Lattice parameter b, static permittivity, band gap and lattice parameter a of crystals of space group P1 that contain nitrogen: calculated values

This table gathers lattice parameter b, static permittivity, band gap and lattice parameter a for 10 crystals of space group P1 that contain nitrogen. All of them came from PBEsol calculations run in VASP 6.6.1.

```
crystal       b (Å)  static relative permittivity  band gap (eV)  a (Å)
HfSi2Ge2SnN8   5.83                          15.2            1.5   5.79
YAl2Ga2InN6    5.75                          11.9            1.9   5.21
Ti3GeN4O2      5.79                          10.7            2.2   5.35
Al3In2BN6      5.46                          11.2            2.3   5.04
Ti2SiGeN4O2    5.66                           9.2            2.5   5.16
TiSi2GeN4O2    5.43                           7.9            2.6   5.08
TiSiGe2N4O2    5.53                           8.2            2.7   5.15
TiGe3N4O2      5.61                           8.4            2.9   5.21
Al3InB2N6      5.20                          10.5            3.1   4.76
SiGe3N4O2      5.43                           7.2            3.3   5.06
```

The static permittivity ranged from 7.2 for SiGe3N4O2 to 15.2 for HfSi2Ge2SnN8. Crystals with a larger band gap mostly had a lower static permittivity.

A counterexample came from Al3InB2N6 and TiSi2GeN4O2: with 3.1 eV the band gap of Al3InB2N6 was larger than the 2.6 eV of TiSi2GeN4O2, but its static permittivity of 10.5 was higher than 7.9. Averaged over the 6 crystals that contain oxygen, the static permittivity came to 8.6. For the others it was 12.2.